Computed surface energy, mean nearest-neighbour distance and density of states near the Fermi level for films that contain molybdenum

The table lists the surface energy, mean nearest-neighbour distance and density of states near the Fermi level of 12 films that contain molybdenum. All values were calculated with PBE in VASP.

```
crystal        crystal structure    film  surface energy (J/m²)  mean nearest-neighbour distance (Å)  DOS within 0.2 eV of the Fermi level (states/eV per atom)
WMoN2(100)                  Pnnm   7.4 Å                   1.93                                 2.11                                                       0.43
MoSiC2(11-20)                R3m   9.3 Å                   1.81                                 1.90                                                       0.47
MoSO(100)                   Cmmm  13.8 Å                   0.38                                 2.08                                                       0.59
MoN(101)                  I4/mmm  11.0 Å                   1.93                                 1.99                                                       0.66
WMoC(010)               P2_12_12   7.8 Å                   3.27                                 2.09                                                       0.67
Cs2Mo(001)                  Pnma  12.6 Å                   0.14                                 4.03                                                       0.94
Ni2WMo2(100)                C2/m   7.9 Å                   2.73                                 2.56                                                       0.96
TaWMo(010)                  Fmm2   6.9 Å                   2.90                                 2.74                                                       0.98
IrMo(110)                   Pmma   7.1 Å                   3.11                                 2.59                                                       1.10
TiMo2(010)                  Fmmm   9.1 Å                   2.36                                 2.69                                                       1.10
RuMo(11-20)                 R-3m   6.9 Å                   2.53                                 2.62                                                       1.20
WMo(100)                    Cmmm   6.3 Å                   3.57                                 2.61                                                       1.26
```

On the whole, the density of states near the Fermi level and the mean nearest-neighbour distance rise together, though not in every case. WMo(100) and Cs2Mo(001) go against this. WMo(100) has the higher density of states near the Fermi level (1.26 states/eV per atom against 0.94 states/eV per atom), yet its mean nearest-neighbour distance is smaller (2.61 Å against 4.03 Å). The highest density of states near the Fermi level belongs to WMo(100) (1.26 states/eV per atom), the lowest density of states near the Fermi level to WMoN2(100) (0.43 states/eV per atom).